Using PBE in CP2K 2026.2, we calculated the work function and mean nearest-neighbour distance of 8 sheets that contain sulfur, which the table below summarizes.

```json
[
  {"crystal": "TiTa4S10", "work function (eV)": 6.0, "mean nearest-neighbour distance (Å)": 2.4580},
  {"crystal": "NbW2S6", "work function (eV)": 5.8, "mean nearest-neighbour distance (Å)": 2.4226},
  {"crystal": "WMoS4", "work function (eV)": 5.8, "mean nearest-neighbour distance (Å)": 2.4116},
  {"crystal": "Nb3WSe4S4", "work function (eV)": 5.7, "mean nearest-neighbour distance (Å)": 2.4941},
  {"crystal": "TaNbSb2S8", "work function (eV)": 5.6, "mean nearest-neighbour distance (Å)": 2.4981},
  {"crystal": "Ga2Te2S", "work function (eV)": 5.1, "mean nearest-neighbour distance (Å)": 2.7138},
  {"crystal": "Au2Te2S", "work function (eV)": 4.7, "mean nearest-neighbour distance (Å)": 2.7298},
  {"crystal": "Cd3GeTeSe2S", "work function (eV)": 4.4, "mean nearest-neighbour distance (Å)": 2.7330}
]
```

A larger mean nearest-neighbour distance is, in most cases, accompanied by a smaller work function. TiTa4S10 departs from this trend. Its mean nearest-neighbour distance is larger than that of WMoS4 (2.4580 Å against 2.4116 Å), yet its work function is larger (6.0 eV against 5.8 eV).